# Computed maximum gap near the Fermi level and maximum atomic spin moment for point defects in crystals that contain tellurium

For 11 point defects in crystals that contain tellurium, the table gives the maximum gap near the Fermi level and maximum atomic spin moment. The calculations used HSEsol as implemented in VASP. We took the structures from earlier relaxations with r2SCAN.

```
crystal     crystal structure                                      defect  max. gap near the Fermi level (eV)  max. spin moment of an atom (μB)
Cd2TeSe                Pmn2_1                                    12.5% Bi                                0.27                               0.4
MgCdTe2                  P3m1                  Sb-doped, cell of 36 atoms                                1.36                               0.2
MgHgTeSe                  R3m         Mg-on-Te antisite, cell of 28 atoms                                0.88                               0.1
GaInAg2Te4                I-4                  Ti-doped, cell of 40 atoms                                1.10                               0.9
LiMn2InTe4              I-42m                Mn vacancy, cell of 31 atoms                                1.29                               4.4
MgTe                 wurtzite                Mg vacancy, cell of 35 atoms                                2.48                               0.3
Cs2MnTe2                 C2/c                   K-doped, cell of 30 atoms                                2.92                               4.4
GaInTe2                     –                             11.1% Ge, sheet                                0.75                               0.1
ZnCdTe2                   R3m                Cd vacancy, cell of 27 atoms                                1.15                               0.2
CrSiTe3                     –           Ag-doped, sheet, cell of 30 atoms                                0.55                               3.5
ScSbTe2Se                   –  Te-on-Sb antisite, sheet, cell of 35 atoms                                0.63                               0.2
```

The maximum atomic spin moment and the maximum gap near the Fermi level show no clear relation in this table. The 3 crystals that contain magnesium have a mean maximum atomic spin moment of 0.2 μB. The others have a mean of 1.8 μB.